Crystals of two elements and their transverse speed of sound and Fermi velocity

This table covers 12 crystals of two elements. It shows the transverse speed of sound and Fermi velocity of each. The values were computed with PBEsol, using Quantum ESPRESSO.

```
crystal   structure  transverse speed of sound (km/s)  mean Fermi velocity (×10⁵ m/s)
VN          WC type                              6.60                           2.544
Co3Ni    Cu3Au type                              3.57                           2.967
TiAs      rock salt                              3.35                           4.514
PtRu2     CdI2 type                              3.31                           5.230
HfAl3    Cu3Au type                              3.26                           8.216
TaRe2     CdI2 type                              2.68                           6.252
ScPt3    Cu3Au type                              2.54                           4.001
Ti3Hg    Cu3Au type                              2.53                           2.239
MnTe      rock salt                              2.19                           5.457
Ca3Ga         Fm-3m                              2.18                           3.765
Ba3Sr         Fm-3m                              1.29                           2.652
SiPb2      fluorite                              0.86                           7.955
```

Of all crystals here, VN has the highest transverse speed of sound. Its value is 6.60 km/s. The lowest transverse speed of sound is that of SiPb2, at 0.86 km/s. No clear link between the transverse speed of sound and the Fermi velocity appears in this table. A similar transverse speed of sound does not mean a similar Fermi velocity. PtRu2 and HfAl3 show this. Their transverse speeds of sound are 3.31 km/s and 3.26 km/s, their Fermi velocities 5.230 ×10⁵ m/s and 8.216 ×10⁵ m/s.